A worked example: density of states near the Fermi level and Fermi velocity in crystals of space group P-6m2 that contain carbon

We calculated the density of states near the Fermi level and Fermi velocity of 9 crystals of space group P-6m2 that contain carbon with r2SCAN, running the calculations in VASP. The table gathers the results. The geometry of each crystal comes from an earlier relaxation with PBE, a separate method. The mean atomic mass was not calculated in the usual sense. You can get it from the formula alone.

```
crystal  DOS within 0.2 eV of the Fermi level (states/eV per atom)  mean atomic mass (u)  mean Fermi velocity (×10⁵ m/s)
RuBC                                                         0.446                  41.3                           5.196
TiNbC2                                                       0.561                  41.2                           3.127
NbVC2                                                        0.486                  42.0                           3.442
TaNbC2                                                       0.353                  74.5                           4.707
FeBC                                                         0.211                  26.2                           4.460
W2CO                                                         0.477                  98.9                           5.648
HfNbC2                                                       0.596                  73.9                           3.204
ZrNbC2                                                       0.590                  52.0                           3.230
NbCrC2                                                       0.578                  42.2                           3.052
```

A crystal with a higher Fermi velocity will, more often than not, have a lower density of states near the Fermi level. Not every pair follows this rule. W2CO has a higher Fermi velocity than FeBC (5.648 ×10⁵ m/s against 4.460 ×10⁵ m/s), yet its density of states near the Fermi level is higher: 0.477 states/eV per atom against 0.211 states/eV per atom.

In TiNbC2 0.561 states/eV per atom, ZrNbC2 0.590 states/eV per atom, HfNbC2 0.596 states/eV per atom, a single element is replaced by the next one down its group each time, and the density of states near the Fermi level goes up with each replacement. Scanning the density of states near the Fermi level column, you will find the largest value for HfNbC2, at 0.596 states/eV per atom, and the smallest for FeBC, at 0.211 states/eV per atom. Averaged over the 6 crystals that contain niobium, the density of states near the Fermi level is 0.527 states/eV per atom, compared with 0.378 states/eV per atom for the remaining crystals.